Using MACE-MPA-0 as implemented in MACE, we computed the Young's modulus, mean nearest-neighbour distance and bulk modulus of 10 crystals of space group Cm. The table below summarizes these values.

| crystal | Young's modulus (GPa) | mean nearest-neighbour distance (Å) | bulk modulus (GPa) |
|---|---|---|---|
| Ba3SrI4O2 | 23 | 2.90 | 22.87 |
| CaZnCd2O4 | 56 | 2.10 | 87.78 |
| Al2GaIn9As12 | 59 | 2.60 | 54.49 |
| Si4Ge2SnC | 90 | 2.22 | 74.82 |
| Al2Ga4SbP5 | 100 | 2.40 | 78.78 |
| SrZr2PbO6 | 133 | 2.14 | 125.42 |
| Ta3NbAs6P2 | 197 | 2.59 | 147.47 |
| YSc3In2N6 | 269 | 2.25 | 165.88 |
| VW2Si3Ge3 | 332 | 2.60 | 179.61 |
| Hf2Ta3CrC6 | 472 | 2.19 | 294.83 |

There is a broad tendency for the Young's modulus to be higher in crystals whose bulk modulus is higher. Compare CaZnCd2O4 with Si4Ge2SnC. The bulk modulus is higher for CaZnCd2O4 (87.78 GPa against 74.82 GPa), but the Young's modulus of CaZnCd2O4 is lower (56 GPa against 90 GPa). Of the entries, 3 crystals contain oxygen, and their mean Young's modulus is 71 GPa, whereas the remaining crystals average 217 GPa.